Electron affinity, mean nearest-neighbour distance, minimum direct gap and surface energy of films that contain tin

The electron affinity, mean nearest-neighbour distance, minimum direct gap and surface energy below are computed values. We got them with r2SCAN in the unnamed plane-wave code, for 15 films that contain tin.

```
crystal            crystal structure    film  electron affinity (eV)  mean nearest-neighbour distance (Å)  minimum direct gap (eV)  surface energy (J/m²)
SnPb2Se3(100)                   Immm   4.3 Å                    3.24                                2.778                      1.9                   0.19
SnPbSe2(11-20)                  R-3m  17.3 Å                    3.73                                2.815                      0.8                   0.25
Sn2Te5(010)                     C2/m  10.7 Å                    4.16                                2.860                      0.5                   0.29
SnSeS(110)                      Imma  13.5 Å                    5.28                                2.582                      0.8                   0.33
ZnSnAsP(010)                      Cc   4.1 Å                    4.21                                2.387                      1.6                   0.61
SnO2(0001)                    P3_221  14.6 Å                    5.52                                1.939                      2.2                   0.66
GeSn3C2(11-20)                  P3m1   3.8 Å                    4.10                                2.164                      0.9                   0.73
Si3Ge2SnC2(11-20)               P3m1   9.0 Å                    4.66                                2.081                      0.3                   0.81
BeSnAs2(110)                   I-42d  15.8 Å                    4.52                                2.343                      1.0                   0.85
Sr2TiSnO6(100)                  I4/m   5.6 Å                    2.01                                2.007                      3.7                   1.09
Sr2ZrSnO6(100)                P4/mbm   5.8 Å                    2.31                                2.084                      3.5                   1.15
CdSnO3(11-20)                    R3c  11.1 Å                    5.50                                2.060                      1.3                   1.34
SnSiO4(010)                     Cmmm  13.0 Å                    5.31                                1.842                      2.3                   1.40
CaSnO3(10-11)                    R-3   9.1 Å                    2.43                                2.059                      2.8                   1.45
Ca2SnO4(100)                    Pbam   8.6 Å                    3.67                                2.123                      2.2                   1.77
```

- The surface energy and the mean nearest-neighbour distance mostly pull in opposite directions. The crystals with the higher surface energy tend to have the smaller mean nearest-neighbour distance.
- Here's an exception. The surface energy of Ca2SnO4(100), 1.77 J/m², is higher than the 0.66 J/m² of SnO2(0001). Even so, the mean nearest-neighbour distance of Ca2SnO4(100) is larger: 2.123 Å, where SnO2(0001) has 1.939 Å.
- For the mean nearest-neighbour distance, the two ends are Sn2Te5(010) at 2.860 Å and SnSiO4(010) at 1.842 Å.